The table below lists the elastic constant C13, bulk modulus and elastic constant C11 of 11 crystals that contain zinc, as calculated with PBEsol in VASP.

\begin{tabular}{lrrr}
\hline
crystal & C13 (GPa) & bulk modulus (GPa) & C11 (GPa) \\
\hline
Mn6ZnGeC2 (P4/mmm) & 87.0 & 204.41 & 456.68 \\
MgZn8CdO10 (P3m1) & 104.9 & 137.51 & 189.83 \\
LaZnSi (P6\_3/mmc) & 48.5 & 84.30 & 182.12 \\
YZnAgP2 (P3m1) & 58.4 & 94.69 & 172.76 \\
MgZnCd2O4 (R3m) & 87.2 & 112.67 & 150.02 \\
ZnAlAsS (R3m) & 39.9 & 72.34 & 128.63 \\
MgZnSe2 (R-3m) & 43.0 & 72.94 & 124.08 \\
MgZn2TeS2 (P3m1) & 36.6 & 59.32 & 99.25 \\
Mg2ZnCdS4 (P3m1) & 44.6 & 62.74 & 90.46 \\
Zn4Te3Se (P3m1) & 29.4 & 52.77 & 86.87 \\
ZnCd2Te3 (P3m1) & 29.2 & 43.60 & 68.01 \\
\hline
\end{tabular}

In general, a higher bulk modulus goes together with a higher elastic constant C13. Mn6ZnGeC2 and MgZn8CdO10 form an exception: with bulk modulus values of 204.41 GPa and 137.51 GPa, the elastic constant C13 of Mn6ZnGeC2 (87.0 GPa) is lower than that of MgZn8CdO10 (104.9 GPa). The 3 crystals that contain tellurium have a mean bulk modulus of 51.90 GPa, while the others have one of 105.20 GPa.